## Elastic constant C44, Poisson's ratio, Debye temperature and density of crystals that contain phosphorus

Calculations with MACE-MPA-0, performed in MACE, provide the elastic constant C44, Poisson's ratio, Debye temperature and density of the 16 crystals that contain phosphorus gathered in the following table.

| crystal | C44 (GPa) | Poisson's ratio | elastic Debye temperature (K) | density (g/cm³) |
|---|---|---|---|---|
| GaP (rock salt) | 41.41 | 0.25 | 431 | 5.0 |
| Sr3PN (Pm-3m) | 21.56 | 0.25 | 276 | 3.9 |
| TaPO5 (P4/nmm) | 51.59 | 0.26 | 500 | 5.7 |
| Na3P (ReO3 type) | 4.25 | 0.26 | 267 | 1.0 |
| GaBAsP (R3m) | 39.17 | 0.27 | 419 | 4.5 |
| Ga3As2P (P3m1) | 34.15 | 0.27 | 332 | 4.8 |
| Pt4SbP7 (R3) | 101.18 | 0.28 | 407 | 9.2 |
| Nb2P3 (P-6m2) | 70.25 | 0.29 | 489 | 5.6 |
| CsP2 (cubic Laves) | 13.68 | 0.29 | 270 | 4.5 |
| Co2P (antifluorite) | 84.08 | 0.29 | 550 | 7.3 |
| In4AsP3 (R-3m) | 38.33 | 0.31 | 278 | 6.0 |
| In3AsP2 (P3m1) | 22.00 | 0.32 | 254 | 4.8 |
| InB3P4 (P-4m2) | 33.40 | 0.33 | 447 | 3.9 |
| In6As3P2N (P31m) | 19.60 | 0.33 | 236 | 5.3 |
| KAg2PS4 (I-42m) | 12.61 | 0.34 | 209 | 3.7 |
| MgCu4P2 (P4_2/mnm) | 35.14 | 0.36 | 333 | 5.8 |

- Crystals with a higher density tend to have a higher elastic constant C44 as well.
- Not every pair follows this pattern. Although In6As3P2N has a higher density than GaBAsP, 5.3 g/cm³ versus 4.5 g/cm³, its elastic constant C44 of 19.60 GPa is lower than that of GaBAsP, which is 39.17 GPa.
- In4AsP3 and Nb2P3 form one more exception. The density is higher for In4AsP3 (6.0 g/cm³) than for Nb2P3 (5.6 g/cm³), whereas the elastic constant C44 of In4AsP3 is lower, with 38.33 GPa against 70.25 GPa for Nb2P3.